Using Quantum ESPRESSO 7.5 with PBEsol, the density, band gap and density of states near the Fermi level were computed for 7 crystals of space group I-42d. The table below summarises the results.

```json
[
  {"crystal": "GePbP2", "density (g/cm³)": 6.20, "band gap (eV)": 0.00, "DOS within 0.2 eV of the Fermi level (states/eV per atom)": 0.0},
  {"crystal": "GeSnP2", "density (g/cm³)": 4.88, "band gap (eV)": 0.00, "DOS within 0.2 eV of the Fermi level (states/eV per atom)": 0.3},
  {"crystal": "SiSnP2", "density (g/cm³)": 4.20, "band gap (eV)": 0.00, "DOS within 0.2 eV of the Fermi level (states/eV per atom)": 0.1},
  {"crystal": "GeSnN2", "density (g/cm³)": 6.42, "band gap (eV)": 0.00, "DOS within 0.2 eV of the Fermi level (states/eV per atom)": 0.0},
  {"crystal": "GeSnAs2", "density (g/cm³)": 5.91, "band gap (eV)": 0.00, "DOS within 0.2 eV of the Fermi level (states/eV per atom)": 0.3},
  {"crystal": "TiAlN2", "density (g/cm³)": 3.81, "band gap (eV)": 0.00, "DOS within 0.2 eV of the Fermi level (states/eV per atom)": 0.6},
  {"crystal": "BSi2Sb", "density (g/cm³)": 4.29, "band gap (eV)": 0.00, "DOS within 0.2 eV of the Fermi level (states/eV per atom)": 0.1}
]
```

The highest density in the table was that of GeSnN2 (6.42 g/cm³), and the lowest was that of TiAlN2 (3.81 g/cm³). The density and the density of states near the Fermi level generally moved in opposite directions: a higher density mostly went with a lower density of states near the Fermi level. This tendency did not hold for GeSnP2 and SiSnP2. Although GeSnP2 had the higher density (4.88 g/cm³ against 4.20 g/cm³), its density of states near the Fermi level of 0.3 states/eV per atom was higher than the 0.1 states/eV per atom of SiSnP2. Along the series GeSnN2 6.42 g/cm³, GeSnP2 4.88 g/cm³, GeSnAs2 5.91 g/cm³, steps down the group did not all move the density in the same direction. Splitting the table gave a mean density of 5.85 g/cm³ for the 4 crystals that contain germanium and of 4.10 g/cm³ for the others.